The following table gives calculated distance to the site's neighbours, density of states near the Fermi level and maximum atomic spin moment for 7 point defects in crystals that contain chromium. The calculations used r2SCAN and were carried out in the unnamed code.

```
crystal    crystal structure                      defect  mean distance to neighbours (Å)  DOS within 0.4 eV of the Fermi level (states/eV per atom)  max. spin moment of an atom (μB)
CrTe               NiAs type                    5.56% Br                           2.9420                                                       0.41                               3.9
MnCrSb2                 Pnnm   V-doped, cell of 32 atoms                           2.8383                                                       0.37                               3.9
CrIr3             Cu3Au type  Ti-doped, cell of 32 atoms                           2.7150                                                       0.71                               2.5
CrRh3             Cu3Au type                    8.33% Pt                           2.6973                                                       1.01                               2.8
CrCo2Si              Heusler  Ga-doped, cell of 32 atoms                           2.4736                                                       0.46                               2.0
Mg6ZnCrO8             P4/mmm   P-doped, cell of 32 atoms                           2.2843                                                       0.03                               2.8
VCrO3                    R3c  Cd-doped, cell of 40 atoms                           2.2389                                                       0.24                               2.3
```

The distance to the site's neighbours spans a range from 2.2389 Å for Cd-doped VCrO3 up to 2.9420 Å for CrTe with 5.56% Br. Sorting by maximum atomic spin moment and by distance to the site's neighbours gives broadly similar orders, since crystals with a larger maximum atomic spin moment tend to have a larger distance to the site's neighbours. P-doped Mg6ZnCrO8 and Ti-doped CrIr3 go against this tendency. The maximum atomic spin moment of P-doped Mg6ZnCrO8 (2.8 μB) is larger than that of Ti-doped CrIr3 (2.5 μB), yet its distance to the site's neighbours (2.2843 Å) is smaller than the distance to the site's neighbours of Ti-doped CrIr3 (2.7150 Å).